Listed here are 15 point defects in crystals that contain copper with their distance to the site's neighbours and change in volume per atom. The values were calculated with LDA, using the unnamed code.

| crystal | crystal structure | defect | mean distance to neighbours (Å) | change in volume (%) |
|---|---|---|---|---|
| AlGaCu2Se4 | I-4 | Sb-doped, cell of 32 atoms | 2.512 | 1.5 |
| TiAlCu2 | Heusler | Nb-doped, cell of 32 atoms | 2.607 | 0.6 |
| Ba2CuHgO4 | P4/mmm | Sb-doped, cell of 32 atoms | 1.931 | -1.0 |
| Cu2SeO | C2 | S-doped, cell of 32 atoms | 2.222 | -1.0 |
| Al4Cu15 | P4/mmm | 12.5% Zn | 2.531 | -0.2 |
| NiCu2Au | P2/m | 12.5% Li | 2.528 | -1.6 |
| Cu2SnS3 | Cc | 5.56% P | 2.335 | -0.1 |
| Cu2AgSn | P2_1/m | 6.25% Fe | 2.698 | -0.2 |
| LiNiCu2 | P4/mmm | Mg-doped, cell of 32 atoms | 2.515 | 1.5 |
| Cr2CuSe4 | spinel | Ti-doped, cell of 28 atoms | 2.515 | 0.7 |
| ZnCu2GeSe4 | I-4 | Pt-doped, cell of 32 atoms | 2.422 | 0.9 |
| NiCu2 | fluorite | Co-doped, cell of 24 atoms | 2.302 | 0.0 |
| NiCu | P4/mmm | 25% Pt | 2.506 | 7.1 |
| Cu3Ag3Sn2 | Pmm2 | Pd-doped, −0.75% biaxial strain in the (100) plane, cell of 32 atoms | 2.765 | -0.4 |
| SrCuSO | Pm | As-doped, cell of 32 atoms | 2.278 | 0.1 |

No crystal in the table exceeds the change in volume per atom of NiCu with 25% Pt, which is 7.1 %, and none falls below that of NiCu2Au with 12.5% Li, which is -1.6 %. Sorting the crystals by distance to the site's neighbours leaves the change in volume per atom without any clear pattern. Although the distance to the site's neighbours of NiCu2Au with 12.5% Li (2.528 Å) is close to that of NiCu with 25% Pt (2.506 Å), the change in volume per atom is -1.6 % for the one and 7.1 % for the other.